Calculations with optB88-vdW in SIESTA 5.4.2 gave the work function, maximum atomic spin moment and density of states near the Fermi level of 9 films that contain cobalt shown in the table. All structures had been relaxed beforehand using PBEsol.

| crystal | crystal structure | film | work function (eV) | max. spin moment of an atom (μB) | DOS within 0.2 eV of the Fermi level (states/eV per atom) |
|---|---|---|---|---|---|
| Co2B(101) | I4/mcm | 4.8 Å | 4.817 | 1.13 | 1.23 |
| CrCo2Si(110) | Heusler | 3.9 Å | 4.560 | 2.37 | 1.18 |
| MnFeCo4(001) | – | 8 Å, Mn at the surface | 4.694 | 3.27 | 1.16 |
| CoPd(100) | Pmmn | 6.6 Å | 4.423 | 2.02 | 1.15 |
| CoPdGe(100) | P4/nmm | 7.1 Å | 4.657 | 0.98 | 1.07 |
| FeCo2(001) | – | 8 Å, Fe at the surface | 4.870 | 2.76 | 1.04 |
| CoNi2Cu2(110) | I4/mmm | 7.0 Å | 4.734 | 1.82 | 0.94 |
| Fe2CoPd(001) | Cmcm | 8.1 Å | 4.644 | 3.04 | 0.88 |
| CdCoIrSi(110) | P4mm | 6.0 Å | 4.609 | 0.64 | 0.87 |

Work function: maximum 4.870 eV for FeCo2(001), minimum 4.423 eV for CoPd(100). Across the listed crystals, work function and maximum atomic spin moment vary without a clear connection. Work function is almost equal for CoPdGe(100) (4.657 eV) and Fe2CoPd(001) (4.644 eV), whereas maximum atomic spin moment is 0.98 μB and 3.04 μB respectively.